### Debye temperature, mean nearest-neighbour distance and longitudinal speed of sound for a set of crystals with the cubic perovskite structure

For 10 crystals with the cubic perovskite structure we calculated the Debye temperature, mean nearest-neighbour distance and longitudinal speed of sound with r2SCAN, using the unnamed plane-wave code, and collected the results in the table below.

| crystal | elastic Debye temperature (K) | mean nearest-neighbour distance (Å) | longitudinal speed of sound (km/s) |
|---|---|---|---|
| CsPbCl3 | 161.50 | 3.07 | 3.101 |
| NbPbO3 | 311.68 | 2.20 | 5.383 |
| RbGeI3 | 159.41 | 3.19 | 2.909 |
| CsPbBr3 | 135.80 | 3.21 | 2.704 |
| KTaO3 | 621.35 | 2.16 | 7.458 |
| KMnF3 | 412.04 | 2.26 | 5.756 |
| BaHfS3 | 331.23 | 2.70 | 5.118 |
| CsPbI3 | 115.93 | 3.43 | 2.412 |
| BaPbO3 | 388.63 | 2.32 | 5.124 |
| AlInO3 | 619.77 | 1.98 | 7.315 |

As a rule, the mean nearest-neighbour distance is smaller where the longitudinal speed of sound is higher. This is a tendency, not a strict law. Compare KTaO3 with AlInO3. Although KTaO3 has the higher longitudinal speed of sound (7.458 km/s, against 7.315 km/s), its mean nearest-neighbour distance of 2.16 Å is larger than the 1.98 Å of AlInO3.